The table lists Young's modulus, bulk modulus and Poisson's ratio for 13 crystals of space group P-4m2 that contain antimony. All values were calculated with PBEsol in the unnamed plane-wave code.

```json
[
  {"crystal": "V2Fe2BiSb", "Young's modulus (GPa)": 122.29, "bulk modulus (GPa)": 167, "Poisson's ratio": 0.3781},
  {"crystal": "ZrTiCo2Sb2", "Young's modulus (GPa)": 210.21, "bulk modulus (GPa)": 152, "Poisson's ratio": 0.2702},
  {"crystal": "Sc2PdPtSb2", "Young's modulus (GPa)": 142.43, "bulk modulus (GPa)": 118, "Poisson's ratio": 0.2983},
  {"crystal": "Zr2GaSb3", "Young's modulus (GPa)": 172.92, "bulk modulus (GPa)": 102, "Poisson's ratio": 0.2162},
  {"crystal": "Zr2AlSb3", "Young's modulus (GPa)": 169.77, "bulk modulus (GPa)": 101, "Poisson's ratio": 0.2197},
  {"crystal": "In2Ni2SnSb", "Young's modulus (GPa)": 96.73, "bulk modulus (GPa)": 93, "Poisson's ratio": 0.3260},
  {"crystal": "In2Cu2SnSb", "Young's modulus (GPa)": 45.28, "bulk modulus (GPa)": 72, "Poisson's ratio": 0.3955},
  {"crystal": "In2Ag2SnSb", "Young's modulus (GPa)": 15.36, "bulk modulus (GPa)": 64, "Poisson's ratio": 0.4599},
  {"crystal": "AlGa3Sb4", "Young's modulus (GPa)": 77.32, "bulk modulus (GPa)": 53, "Poisson's ratio": 0.2548},
  {"crystal": "Al2GaInSb4", "Young's modulus (GPa)": 68.81, "bulk modulus (GPa)": 50, "Poisson's ratio": 0.2729},
  {"crystal": "GaIn3Sb2As2", "Young's modulus (GPa)": 59.16, "bulk modulus (GPa)": 50, "Poisson's ratio": 0.3038},
  {"crystal": "In2SbAs", "Young's modulus (GPa)": 58.13, "bulk modulus (GPa)": 49, "Poisson's ratio": 0.3003},
  {"crystal": "AlGaIn2Sb4", "Young's modulus (GPa)": 60.30, "bulk modulus (GPa)": 46, "Poisson's ratio": 0.2817}
]
```

A higher Poisson's ratio mostly goes with a lower Young's modulus. V2Fe2BiSb and AlGaIn2Sb4 break the trend. The Poisson's ratio is higher for V2Fe2BiSb (0.3781) than for AlGaIn2Sb4 (0.2817). The Young's modulus is higher for V2Fe2BiSb (122.29 GPa) than for AlGaIn2Sb4 (60.30 GPa). The crystals that contain tin number 3. Their Poisson's ratio is 0.3938 on average, against 0.2796 for the others. The Poisson's ratio is highest for In2Ag2SnSb (0.4599) and lowest for Zr2GaSb3 (0.2162). Sc2PdPtSb2 and In2SbAs almost match in Poisson's ratio (0.2983, 0.3003). In Young's modulus they differ clearly (142.43 GPa, 58.13 GPa).